The table brings together 16 crystals of space group Immm and their mean nearest-neighbour distance, formation energy, density and minimum direct gap, every figure the result of a calculation with r2SCAN, run in VASP 6.6.1.

| crystal | mean nearest-neighbour distance (Å) | formation energy (eV/atom) | density (g/cm³) | minimum direct gap (eV) |
|---|---|---|---|---|
| Lu2TaN3O | 2.04 | -1.890 | 10.6 | 0.55 |
| Y2Sc3N5 | 2.30 | -2.073 | 5.0 | 0.86 |
| MgCd2S3 | 2.66 | -1.018 | 4.9 | 1.22 |
| Sc2Se3 | 2.69 | -1.953 | 4.4 | 1.59 |
| MgPb2S3 | 2.75 | -0.944 | 6.2 | 1.63 |
| Hf2GeO6 | 2.10 | -2.875 | 9.6 | 1.64 |
| ZrTi2O6 | 2.08 | -3.282 | 5.3 | 1.93 |
| Sc2Al2InN5 | 2.12 | -1.293 | 5.2 | 2.03 |
| Mg5Se4S | 2.68 | -1.497 | 3.9 | 2.47 |
| Hf2SnO6 | 2.18 | -3.085 | 9.8 | 2.64 |
| Lu2TaNbO8 | 2.01 | -3.395 | 8.1 | 2.84 |
| Si2GeSnO8 | 1.82 | -2.293 | 5.6 | 3.34 |
| HfSi2SnO8 | 1.84 | -2.739 | 6.7 | 3.40 |
| Cs3HF2 | 3.01 | -1.999 | 4.3 | 3.80 |
| Ca2MgO3 | 2.24 | -3.074 | 3.4 | 4.98 |
| RbK2Cl3 | 3.15 | -2.215 | 2.3 | 5.71 |

As a loose trend, the density is lower in those crystals whose mean nearest-neighbour distance is larger. The trend is not without exceptions. The mean nearest-neighbour distance of MgPb2S3 is larger than that of Ca2MgO3, 2.75 Å compared with 2.24 Å, but the density of MgPb2S3 is higher: 6.2 g/cm³ against 3.4 g/cm³. The same thing happens with Hf2SnO6 and Si2GeSnO8, whose mean nearest-neighbour distances are 2.18 Å and 1.82 Å respectively. Despite the larger mean nearest-neighbour distance, Hf2SnO6 ends up with a density of 9.8 g/cm³, which is higher than the 5.6 g/cm³ of Si2GeSnO8. Of all the crystals here, RbK2Cl3 has the largest mean nearest-neighbour distance, at 3.15 Å, and Si2GeSnO8 the smallest mean nearest-neighbour distance, at 1.82 Å.